# Calculated density of states near the Fermi level and work function of films with (100) faces

We ran WC calculations in PySCF for 7 films with (100) faces. The table shows the resulting density of states near the Fermi level and work function. Before the calculations, the structures were relaxed with PBEsol.

```
crystal         crystal structure                    film  DOS within 0.2 eV of the Fermi level (states/eV per atom)  work function (eV)
WMo(100)                     Cmmm                   9.4 Å                                                       0.97               4.098
W3BiP2(100)                     –  8 Å, Bi at the surface                                                       0.52               4.501
WMoSi2Ge2(100)               C2/m                   4.0 Å                                                       1.01               4.526
CrMoP4(100)                     –  7 Å, Mo at the surface                                                       0.53               4.570
CrP2(100)                       –  7 Å, Cr at the surface                                                       0.54               4.677
InAgSe2(100)               P4/nmm                   5.9 Å                                                       0.58               4.776
WP(100)                         –   8 Å, P at the surface                                                       0.53               5.241
```

We see no clear link between the work function and the density of states near the Fermi level here.